Crystals of two elements: calculated density of states near the Fermi level and net spin moment per atom

Listed here are 9 crystals of two elements together with their density of states near the Fermi level and net spin moment per atom, as calculated in FLEUR at the LDA level. Before these calculations, the structures had been relaxed using PBE+D3(BJ). Mean atomic masses are taken from the chemical formula rather than from the calculations.

| crystal | DOS within 0.2 eV of the Fermi level (states/eV per atom) | mean atomic mass (u) | net moment per atom (μB) |
|---|---|---|---|
| RuS2 (CdI2 type) | 1.262 | 55.1 | 0.00 |
| CoS (P4/nmm) | 1.108 | 45.5 | 0.00 |
| CuCl2 (R-3m) | 1.899 | 44.8 | 0.00 |
| VSe2 (R3m) | 0.940 | 69.6 | 0.12 |
| TiCl3 (R-3) | 0.674 | 38.6 | 0.25 |
| FeSe2 (CdI2 type) | 1.075 | 71.3 | 0.42 |
| MnS (P4/nmm) | 0.880 | 43.5 | 0.50 |
| VCl3 (R-3) | 0.961 | 39.3 | 0.50 |
| FeSe2 (P6_3/mmc) | 0.713 | 71.3 | 0.54 |

The density of states near the Fermi level and the net spin moment per atom tend to move in opposite directions across the table. VCl3 and TiCl3 run against this trend. The net spin moment per atom of VCl3 is larger (0.50 μB versus 0.25 μB), while its density of states near the Fermi level is higher (0.961 states/eV per atom versus 0.674 states/eV per atom).